Gallium-doped crystals: distance to the site's neighbours and maximum atomic spin moment

This table covers 11 gallium-doped crystals. For each crystal it gives the distance to the site's neighbours and maximum atomic spin moment. The values come from calculations with PBEsol in the unnamed code.

\begin{tabular}{lrrrr}
\hline
crystal & crystal structure & defect & mean distance to neighbours (Å) & max. spin moment of an atom (μB) \\
\hline
Sn3N4 & P31c & Ga-doped, cell of 28 atoms & 1.929 & 0.2 \\
Mn2Ge & P6\_3/mmc & Ga-doped, cell of 36 atoms & 2.577 & 2.3 \\
Zn4SeS3 & P-43m & Ga-doped, cell of 32 atoms & 2.467 & 0.2 \\
NiMoO4 & P2/c & Ga-doped, cell of 24 atoms & 1.981 & 1.3 \\
SrSiO3 & C2/c & Ga-doped, cell of 30 atoms & 1.840 & 0.2 \\
HfCoPt6 & P4/mmm & Ga-doped, cell of 32 atoms & 2.763 & 2.2 \\
SiO2 & Ibam & Ga-doped, cell of 54 atoms & 1.802 & 0.1 \\
ZrO2 & P4\_2/nmc & Ga-doped, cell of 24 atoms & 1.886 & 0.1 \\
Co2AuSn & Pmmm & Ga-doped, +1\% biaxial strain in the (100) plane, cell of 32 atoms & 2.747 & 0.8 \\
CuPN2 & I-42d & Ga-doped, cell of 32 atoms & 1.893 & 0.2 \\
HfGeO4 & F-43m & Ga-doped, cell of 24 atoms & 1.831 & 0.2 \\
\hline
\end{tabular}

The maximum atomic spin moment and the distance to the site's neighbours tend to rise together. There may be exceptions. Compare Ga-doped HfGeO4 with Ga-doped ZrO2. Ga-doped HfGeO4 has a maximum atomic spin moment of 0.2 μB, Ga-doped ZrO2 one of 0.1 μB. Still, Ga-doped HfGeO4 has a smaller distance to the site's neighbours, with 1.831 Å against 1.886 Å.

Split the table into two groups. The 5 crystals that contain oxygen have a mean distance to the site's neighbours of 1.868 Å. The rest have a mean of 2.396 Å. The distance to the site's neighbours ranges from 1.802 Å for Ga-doped SiO2 to 2.763 Å for Ga-doped HfCoPt6.